Here are 10 point defects in crystals that contain barium together with their distance to the site's neighbours and gap between filled and empty levels. These values are calculated, not measured: the method is r2SCAN+rVV10, and the program is the unnamed code.

\begin{tabular}{lrrrr}
\hline
crystal & crystal structure & defect & mean distance to neighbours (Å) & gap between filled and empty levels (eV) \\
\hline
BaSr2MgGe2O8 & P-3m1 & N-doped, cell of 28 atoms & 1.791 & 0.0 \\
Ba2CuO2F & R-3m & Mg-doped, cell of 42 atoms & 1.875 & 0.5 \\
BaBiO3 & C2/m & 12.5\% As & 1.893 & 0.4 \\
BaLa2PdO5 & P4/mbm & Fe-doped, cell of 36 atoms & 1.958 & 1.3 \\
BaHfN2 & P4/nmm & Ta-doped, cell of 32 atoms & 2.064 & 0.0 \\
BaTiO3 & R3m & H-doped, cell of 35 atoms & 2.170 & 0.0 \\
BaSi2 & Pnma & Fe-doped, cell of 48 atoms & 2.434 & 0.4 \\
Ba3MoO6 & C2/m & Pb-doped, cell of 40 atoms & 2.494 & 1.6 \\
Ba3HfTi2O9 & Pmm2 & Sr-doped, cell of 30 atoms & 2.852 & 2.6 \\
Ba3NaRu2O9 & P6\_3/mmc & La-doped, cell of 30 atoms & 2.869 & 0.0 \\
\hline
\end{tabular}

If we sort the crystals by distance to the site's neighbours, the gap between filled and empty levels values come out in no recognisable order. Sr-doped Ba3HfTi2O9 and La-doped Ba3NaRu2O9 have almost equal distance to the site's neighbours, 2.852 Å and 2.869 Å. Their gap between filled and empty levels, however, is quite different, 2.6 eV for Sr-doped Ba3HfTi2O9 and 0.0 eV for La-doped Ba3NaRu2O9.